Crystals of space group I-4: calculated effective hole mass, band gap, effective electron mass and volume per atom

For 13 crystals of space group I-4, the table reports effective hole mass, band gap, effective electron mass and volume per atom as obtained from calculations with LDA. These calculations were carried out in SIESTA.

| crystal | hole mass (mₑ) | band gap (eV) | electron mass (mₑ) | volume per atom (Å³) |
|---|---|---|---|---|
| ZrHfSn2O8 | 1.8 | 3.02 | 0.43 | 11.12 |
| Zn4SiGeO8 | 3.6 | 2.59 | 0.30 | 11.15 |
| CaZrTiPbO6 | 1.2 | 2.56 | 0.97 | 12.20 |
| Na2SbPN4 | 1.6 | 2.52 | 0.42 | 12.71 |
| BaW2PbO8 | 2.6 | 3.44 | 1.15 | 15.07 |
| LiGeBS4 | 1.2 | 2.28 | 0.75 | 18.33 |
| CuAu2PS4 | 0.7 | 0.51 | 0.12 | 18.70 |
| Zn2SiSnP4 | 0.2 | 1.03 | 0.36 | 20.12 |
| LiGeBSe4 | 1.0 | 1.55 | 0.55 | 21.88 |
| ZnAlGaSe4 | 0.3 | 1.88 | 0.15 | 23.12 |
| Mg2SiGeAs4 | 0.2 | 1.07 | 0.10 | 23.82 |
| LiAl2AgTe4 | 0.4 | 1.96 | 0.18 | 29.00 |
| Al2CdTe4 | 0.3 | 1.67 | 0.29 | 30.81 |

Across the table, the volume per atom is largest for Al2CdTe4 and smallest for ZrHfSn2O8. The two values are 30.81 Å³ and 11.12 Å³. The data show a tendency for the volume per atom and the effective hole mass to move in opposite directions. A crystal with a larger volume per atom mostly has a smaller effective hole mass. One exception concerns LiAl2AgTe4 and Zn2SiSnP4. Of the two, LiAl2AgTe4 has the larger volume per atom, at 29.00 Å³ compared with 20.12 Å³. Its effective hole mass of 0.4 mₑ is nevertheless larger than the 0.2 mₑ found for Zn2SiSnP4. The 3 crystals that contain aluminium have a mean volume per atom of 27.64 Å³. The remaining crystals average 16.51 Å³. The volume per atom is almost identical for ZrHfSn2O8 (11.12 Å³) and Zn4SiGeO8 (11.15 Å³). The effective hole mass, by contrast, is 1.8 mₑ for ZrHfSn2O8 and 3.6 mₑ for Zn4SiGeO8.